**A table of computed Debye temperature and Poisson's ratio for crystals of space group Pm-3m that contain silicon**

We calculated the Debye temperature and Poisson's ratio of 8 crystals of space group Pm-3m that contain silicon with r2SCAN. The runs were done in VASP. The table below collects the results.

```
crystal   elastic Debye temperature (K)  Poisson's ratio
Mg8Si3Ge                            557             0.16
Mg8SiGe3                            494             0.16
Ca3SiO                              550             0.17
Sc3AlSi                             473             0.22
Ca3SiN                              487             0.22
Ni3PtSi8                            393             0.37
Si                                  423             0.37
NiIr3Si8                            325             0.39
```

Mg8Si3Ge has the highest Debye temperature in the table, at 557 K. NiIr3Si8 has the lowest, at 325 K. Crystals with a higher Debye temperature tend to have a lower Poisson's ratio. The trend is not strict. The trend does not hold for Ca3SiO and Mg8SiGe3. Ca3SiO has a Debye temperature of 550 K, which is higher than the 494 K of Mg8SiGe3. Its Poisson's ratio of 0.17 is still higher than the 0.16 of Mg8SiGe3.